## Calculated band gaps of crystals of space group P-4m2

Using PBE+D3 in Quantum ESPRESSO 7.5, we calculated the band gaps of 8 crystals of space group P-4m2, and the results are collected in the table below. The structures used here come from an earlier relaxation with PBEsol, a different method from the one used for the values. The mean atomic mass needs no calculation of this kind, as it follows from the formula alone.

| crystal | mean atomic mass (u) | band gap (eV) |
|---|---|---|
| Cd2TeSe | 108 | 0.5 |
| GaInSb2 | 107 | 0.0 |
| Ga2BiAs | 106 | 0.0 |
| GaInAs2 | 84 | 0.0 |
| GaAlAs2 | 62 | 1.1 |
| Ga2AsP | 61 | 1.1 |
| CdZnS2 | 60 | 1.5 |
| Al2AsP | 40 | 1.2 |

The band gap and the mean atomic mass pull in opposite directions for most of these crystals, a larger band gap generally coming with a lower mean atomic mass. One pair that breaks the pattern is Cd2TeSe and Ga2BiAs. Although Cd2TeSe has a larger band gap (0.5 eV, compared with 0.0 eV for Ga2BiAs), its mean atomic mass is higher (108 u, compared with 106 u). Averaged over the 5 crystals that contain gallium, the band gap is 0.4 eV. For the others, it is 1.1 eV.